Lattice parameter a and net spin moment per atom for a set of crystals of space group P3m1 that contain selenium

This table lists the lattice parameter a and net spin moment per atom of 14 crystals of space group P3m1 that contain selenium. All values were calculated with PBE+D3(BJ) in the unnamed code.

| crystal | a (Å) | net moment per atom (μB) |
|---|---|---|
| TiPt3Se7S | 3.698 | 0.0 |
| VPt3Se7S | 3.695 | 0.1 |
| VInSe2S2 | 3.404 | 0.1 |
| Ta3VSe8 | 3.400 | 0.1 |
| TaRe2SnSe3S5 | 3.371 | 0.0 |
| VMoTe2SeS | 3.363 | 0.1 |
| TaReSe3S | 3.343 | 0.0 |
| NbReSe2S2 | 3.317 | 0.0 |
| VW3Se8 | 3.289 | 0.1 |
| TaReSeS3 | 3.276 | 0.0 |
| V2Se3S | 3.263 | 0.3 |
| VMoSe3S | 3.245 | 0.1 |
| VWSe2S2 | 3.214 | 0.1 |
| ReMo3Se3S5 | 3.211 | 0.0 |

The lattice parameter a and the net spin moment per atom do not follow each other in any clear way here. Compare TaReSeS3 and V2Se3S. Their lattice parameters a, 3.276 Å and 3.263 Å, are close, while their net spin moments per atom are not: 0.0 μB for TaReSeS3, 0.3 μB for V2Se3S.